Calculated here with PBEsol in VASP: net spin moment per atom, density of states near the Fermi level and formation energy of 13 crystals of space group Pmmm, one row per crystal. Mean atomic mass comes from the chemical formula, not from the calculations.

```
crystal,net moment per atom (μB),mean atomic mass (u),DOS within 0.2 eV of the Fermi level (states/eV per atom),formation energy (eV/atom)
FeCoCuPd,1.22,71,0.820,0.060
MnCoNi5Au,0.90,76,1.186,0.034
MnFeCo2,0.65,57,1.294,0.025
Fe2Ni4PdIr,1.17,81,0.935,0.005
MnCo3Pd2Pt2,1.10,104,1.500,-0.024
ErScC4,0.40,43,0.950,-0.046
Fe3Ni4Pt,1.36,75,0.875,-0.053
Fe3Pd4Pt,1.33,99,0.821,-0.057
FePd3,1.00,94,0.786,-0.066
AlCo2Rh,0.61,62,1.420,-0.198
Mn3In2Co3N2,0.62,60,0.997,-0.202
Mn2Ni3Pt3,1.13,109,0.985,-0.238
TiAlCoRh,0.15,59,0.681,-0.726
```

Of all entries, Fe3Ni4Pt comes out with the largest net spin moment per atom (1.36 μB) and TiAlCoRh with the smallest net spin moment per atom (0.15 μB). There is a general tendency for a higher mean atomic mass to come with a larger net spin moment per atom. An exception is MnCo3Pd2Pt2 against Fe3Ni4Pt. Its mean atomic mass is higher (104 u against 75 u), yet its net spin moment per atom is smaller (1.10 μB against 1.36 μB). One more exception: FePd3 has a higher mean atomic mass than FeCoCuPd (94 u against 71 u), and yet its net spin moment per atom of 1.00 μB is smaller than FeCoCuPd's 1.22 μB.